**How crystals that contain magnesium compare in basal-plane lattice thermal conductivity at 300 K and Grüneisen parameter**

For 7 crystals that contain magnesium, we calculated the basal-plane lattice thermal conductivity at 300 K and Grüneisen parameter with PBEsol, using VASP, and gathered the results in the table.

```
crystal           basal-plane lattice thermal conductivity at 300 K (W/(m K))  Grüneisen parameter at 300 K
MgCdSeS (P3m1)                                                              9                           0.4
MgS (P6_3mc)                                                               24                           0.5
MgZnS2 (P-4m2)                                                             18                           0.6
MgZnSe2 (P-4m2)                                                            13                           0.6
MgZn2S3 (P3m1)                                                             18                           0.7
SrMg2As2 (P-3m1)                                                            7                           1.3
CaMgO2 (R-3m)                                                              14                           1.6
```

Sorting the crystals by basal-plane lattice thermal conductivity at 300 K does not bring any clear order to their Grüneisen parameters. CaMgO2 has the largest Grüneisen parameter in the table, at 1.6, and MgCdSeS the smallest, at 0.4.